### Results for films that contain silver: ionisation energy, minimum direct gap and mean nearest-neighbour distance

The following table gives calculated values for 12 films that contain silver: the ionisation energy, minimum direct gap and mean nearest-neighbour distance, obtained with PBE in Quantum ESPRESSO.

```
crystal	crystal structure	film	ionisation energy (eV)	minimum direct gap (eV)	mean nearest-neighbour distance (Å)
Cu3AgO2(0001)	R-3m	12.3 Å	5.31	0.900	1.92
AgPS3(110)	C2/m	5.7 Å	5.71	1.570	2.12
NaAgO(110)	half-Heusler	6.0 Å	3.97	0.463	2.17
Li4AgCl5(100)	I4/mmm	7.5 Å	6.27	3.092	2.34
AgBiS(010)	Pnma	6.6 Å	4.82	0.730	2.48
GaAgSbCl(11-20)	R3m	8.7 Å	5.21	1.555	2.50
SrAgSeF(100)	P4/nmm	4.2 Å	4.44	1.061	2.53
LiAg3Cl4(100)	C2/m	6.4 Å	5.90	2.058	2.53
KAg3Se2(110)	C2/m	8.5 Å	5.00	2.055	2.64
AgCl(110)	rock salt	11.9 Å	5.74	1.084	2.70
La2AgIrSb2(11-20)	R3m	9.5 Å	3.55	0.334	2.76
AgInTe2(11-20)	R3m	9.3 Å	5.01	0.568	2.77
```

No clear connection between the ionisation energy and the mean nearest-neighbour distance can be read from this table.